# Computed formation energy, shear modulus, Poisson's ratio and density for crystals that contain nitrogen

All values below are calculated results, not measurements: formation energy, shear modulus, Poisson's ratio and density of 7 crystals that contain nitrogen, obtained with r2SCAN+D3(BJ)-ATM using the unnamed plane-wave code.

| crystal | structure | formation energy (eV/atom) | shear modulus (GPa) | Poisson's ratio | density (g/cm³) |
|---|---|---|---|---|---|
| TaNbN2 | P-6m2 | -1.3287 | 229 | 0.233 | 11.86 |
| GaBPN | P3m1 | -0.5273 | 129 | 0.203 | 4.45 |
| AlBPN | P3m1 | -0.8943 | 127 | 0.213 | 3.02 |
| YScInN3 | Imm2 | -1.3742 | 113 | 0.250 | 6.27 |
| InBPN | P3m1 | -0.2632 | 80 | 0.260 | 5.14 |
| ScInN2 | P3m1 | -1.0338 | 50 | 0.345 | 5.26 |
| In4SbN3 | P-43m | 0.2008 | 28 | 0.369 | 6.66 |

As shear modulus goes up, Poisson's ratio mostly goes down: entries with a higher shear modulus usually show a lower Poisson's ratio. TaNbN2 goes against this: its shear modulus is higher than that of GaBPN (229 GPa against 129 GPa), yet its Poisson's ratio is higher (0.233 against 0.203). Splitting the table, the 4 crystals that contain indium average 0.306 in Poisson's ratio, against 0.216 for all others. The Poisson's ratio of In4SbN3 is the highest in the set (0.369), and that of GaBPN is the lowest (0.203). For AlBPN 0.213, GaBPN 0.203, InBPN 0.260, where one element moves down its group, Poisson's ratio changes direction along the way.